# Substitution energy and maximum gap near the Fermi level, computed for point defects in crystals that contain copper

So what's in the table: 8 point defects in crystals that contain copper, with substitution energy and maximum gap near the Fermi level for each, worked out using HSE06 in VASP 6.6.1.

```
crystal        crystal structure                      defect  substitution energy (eV)  max. gap near the Fermi level (eV)
Cu2O                       Pn-3m  Rh-doped, cell of 24 atoms                      1.16                               1.282
Cu2HgSiTe4                 I-42m  Ge-doped, cell of 40 atoms                      0.06                               0.844
CuScO2                  P6_3/mmc   Y-doped, cell of 32 atoms                      0.28                               3.661
MgCu2SiSe4                Pmn2_1  Sb-doped, cell of 32 atoms                      1.92                               0.839
Cu2ZnSnS4                  I-42m  Zr-doped, cell of 32 atoms                     -2.91                               1.550
AlCuO2                  P6_3/mmc  Co-doped, cell of 32 atoms                      4.27                               2.684
Ga2CuAgTe2Se2                 C2  Sb-doped, cell of 40 atoms                      1.49                               0.814
CuAgHgGeTe4                  I-4  Cd-doped, cell of 40 atoms                     -0.69                               0.461
```

Co-doped AlCuO2 has the highest substitution energy here, 4.27 eV. At the other end is Zr-doped Cu2ZnSnS4, with -2.91 eV. There's no obvious trend connecting substitution energy with maximum gap near the Fermi level in these data.